The following table reports calculated lattice parameter a, effective electron mass and lattice parameter b for 6 crystals of space group P2 that contain oxygen, obtained with SCAN in VASP.

```
crystal    a (Å)  electron mass (mₑ)  b (Å)
ZrSiGeO6    5.32               0.691   6.13
HfSiGeO6    5.32               0.616   6.09
SiGePbO6    5.42               0.710   6.00
LuTa2AlO8   4.73               2.462   5.64
LaLuTa2O8   5.17               1.830   5.58
LuYTa2O8    5.07               1.829   5.41
```

The lattice parameter a ranges from 4.73 Å for LuTa2AlO8 to 5.42 Å for SiGePbO6. The lattice parameter a and the effective electron mass are inversely correlated: where the lattice parameter a is larger, the effective electron mass is usually smaller.

Comparing SiGePbO6 and HfSiGeO6 shows a deviation from this behaviour, since SiGePbO6 combines a larger lattice parameter a (5.42 Å against 5.32 Å) with an effective electron mass that is larger (0.710 mₑ against 0.616 mₑ). For the 3 crystals that contain germanium, we obtain a mean lattice parameter a of 5.35 Å, while the rest average 4.99 Å.